Calculated volume per atom, density of states near the Fermi level and density for crystals of space group P6_3/mmc

All 9 crystals of space group P6_3/mmc in the table were calculated in the unnamed plane-wave code with r2SCAN+rVV10, and the volume per atom, density of states near the Fermi level and density given are the resulting values.

```
crystal  volume per atom (Å³)  DOS within 0.2 eV of the Fermi level (states/eV per atom)  density (g/cm³)
Mn3Ir                   11.30                                                       1.03            13.11
IrRu3                   13.55                                                       0.83            15.18
TaSe2                   22.39                                                       0.77             8.38
V2InN                   12.92                                                       0.73             7.42
Ti2InN                  14.18                                                       0.52             6.57
Zr2InN                  17.33                                                       0.40             7.46
Hf2InN                  16.56                                                       0.34            12.18
Nb2AlN                  13.87                                                       0.26             6.79
Al3Co                   13.69                                                       0.17             4.24
```

Broadly speaking, crystals whose density is higher mostly have a higher density of states near the Fermi level too. One exception is Hf2InN against V2InN: Hf2InN has the higher density (12.18 g/cm³ against 7.42 g/cm³), yet its density of states near the Fermi level is lower, at 0.34 states/eV per atom compared with 0.73 states/eV per atom.

The density of states near the Fermi level decreases step by step along Ti2InN 0.52 states/eV per atom, Zr2InN 0.40 states/eV per atom, Hf2InN 0.34 states/eV per atom, in which one element is replaced by the one below it in the same group. The density of states near the Fermi level ranges from 0.17 states/eV per atom for Al3Co up to 1.03 states/eV per atom for Mn3Ir. Of the crystals in the table, 5 contain nitrogen. Their mean density of states near the Fermi level is 0.45 states/eV per atom, while that of the others is 0.70 states/eV per atom.